## Table: Debye temperature, volume per atom, elastic constant C12 and elastic constant C11 of crystals of three elements

For 15 crystals of three elements, the Debye temperature, volume per atom, elastic constant C12 and elastic constant C11 were calculated with PET-OMat-S using UPET, and the results are collected in the table below.

```
crystal                elastic Debye temperature (K)  volume per atom (Å³)  C12 (GPa)  C11 (GPa)
BaSrSn (half-Heusler)                            154                46.768      10.47       44.7
Al3Sb2As (I-4m2)                                 307                27.880      21.17      101.1
GaAgSe2 (P-4m2)                                  206                25.784      26.36       76.9
Ga7Sb3P4 (R3m)                                   306                24.631      31.87      104.8
Cd2TeS (P3m1)                                    173                31.042      33.72       60.8
In4CuPd (I422)                                   153                20.586      56.03       88.5
MgVP2 (P6_3/mmc)                                 449                16.108      67.22      134.2
YbMnO2 (R-3m)                                    331                12.398     101.76      207.2
Mg5Co9As7 (P-6)                                  348                14.144     107.07      181.9
TiCo2W (P4/mmm)                                  321                13.070     111.37      342.8
VCr4N5 (R-3m)                                    714                 8.785     137.56      393.6
TiV3Mn8 (P-4m2)                                  416                12.035     141.94      288.0
Ti2RhRu (P4/mmm)                                 371                14.767     142.92      277.5
W3Mo5N8 (P-3m1)                                  641                10.176     241.86      606.6
NbMoN2 (P-6)                                     554                11.255     254.16      417.1
```

If the crystals are compared in pairs, the one with the higher elastic constant C12 usually also has the higher elastic constant C11. Compare Cd2TeS with Al3Sb2As: Cd2TeS has the higher elastic constant C12 (33.72 GPa against 21.17 GPa) but the lower elastic constant C11 (60.8 GPa against 101.1 GPa). Another pair that breaks the pattern is In4CuPd and Ga7Sb3P4. Although In4CuPd has the higher elastic constant C12, at 56.03 GPa compared with 31.87 GPa, its elastic constant C11 of 88.5 GPa is lower than that of Ga7Sb3P4, which is 104.8 GPa. Averaged over the 3 crystals that contain nitrogen, the elastic constant C12 is 211.19 GPa. The remaining crystals average 70.99 GPa. Of the crystals in the table, NbMoN2 has the highest elastic constant C12 (254.16 GPa) and BaSrSn the lowest elastic constant C12 (10.47 GPa).